Below are 15 crystals of space group P3m1. Their band gaps come from calculations with G0W0@LDA, run in ABINIT. These results rest on structures relaxed with PBEsol, which is another method than the one used here. One column needs no calculation at all. The mean atomic mass comes straight from the chemical formula.

| crystal | mean atomic mass (u) | band gap (eV) |
|---|---|---|
| MgHgTe2 | 120.0 | 0.7 |
| ZnCdHgS3 | 79.1 | 1.2 |
| ZnCd2SeS2 | 72.2 | 1.1 |
| CaMg2BiP | 65.7 | 1.1 |
| Ga3As2P | 65.0 | 1.2 |
| BaZrS3 | 64.9 | 2.2 |
| ZnCd2S3 | 64.4 | 2.3 |
| Al3SbAs2 | 58.8 | 1.2 |
| SrGaGeH | 57.7 | 0.7 |
| Ga3AsP2 | 57.7 | 1.7 |
| Al2GaAs2P | 50.8 | 1.5 |
| Mg2AsCl | 39.7 | 2.0 |
| ScAlInN3 | 38.1 | 2.9 |
| ScAlN2 | 25.0 | 4.2 |
| AlBN2 | 16.5 | 5.7 |

Compare the columns for mean atomic mass and band gap. Where the mean atomic mass is higher, the band gap is mostly smaller. Not every pair fits. Compare ZnCdHgS3 (mean atomic mass 79.1 u, band gap 1.2 eV) with SrGaGeH (mean atomic mass 57.7 u, band gap 0.7 eV). The mean atomic mass is higher for ZnCdHgS3, and yet the band gap is larger. A further exception comes from ZnCd2S3 and Al2GaAs2P. Here ZnCd2S3 has a higher mean atomic mass of 64.4 u, while Al2GaAs2P has 50.8 u. Even so, the band gap of ZnCd2S3 is larger: 2.3 eV against 1.5 eV. Of the crystals in the table, 3 contain nitrogen. These have a mean band gap of 4.3 eV. The other crystals have a mean of 1.4 eV.